Computed change in volume per atom and maximum gap near the Fermi level of selected carbon-doped crystals

Listed here are the change in volume per atom and maximum gap near the Fermi level of 14 carbon-doped crystals, as obtained from r2SCAN+rVV10 calculations run in the unnamed plane-wave code.

```
crystal     crystal structure                     defect  change in volume (%)  max. gap near the Fermi level (eV)
InSe                      R3m  C-doped, cell of 28 atoms                  −3.5                                0.46
Li4Zn4AsP3              P-43m  C-doped, cell of 48 atoms                  −3.1                                1.38
ZrP2S6                 P4_2/m  C-doped, cell of 36 atoms                  −3.1                                1.75
Al2AsP                   P3m1  C-doped, cell of 48 atoms                  −2.2                                1.43
BP                        R3m  C-doped, cell of 50 atoms                  −2.2                                0.96
MoS2                 P6_3/mmc  C-doped, cell of 24 atoms                  −0.5                                0.34
SnS2                    Fd-3m  C-doped, cell of 24 atoms                  −0.5                                0.51
BN                        R3m  C-doped, cell of 64 atoms                   0.4                                2.97
GaAlN2                   P3m1  C-doped, cell of 48 atoms                   0.5                                2.37
Sc2InN3                 P-3m1  C-doped, cell of 24 atoms                   1.0                                1.07
Sc3Ga2InN6                 Cm  C-doped, cell of 24 atoms                   1.1                                1.37
SiO2                 P4_2/mnm  C-doped, cell of 48 atoms                   1.3                                3.43
Si2Ge3SnN8                 Pm  C-doped, cell of 28 atoms                   1.3                                1.34
SrTiO3       cubic perovskite  C-doped, cell of 40 atoms                   1.4                                0.50
```

Knowing the maximum gap near the Fermi level of a crystal in this table tells little about its change in volume per atom. With a maximum gap near the Fermi level of 1.38 eV for C-doped Li4Zn4AsP3 and 1.37 eV for C-doped Sc3Ga2InN6, the two are almost equal in maximum gap near the Fermi level. Their change in volume per atom, however, differs clearly: −3.1 % against 1.1 %. The mean change in volume per atom is −2.7 % for the 4 crystals that contain phosphorus and 0.2 % for all others.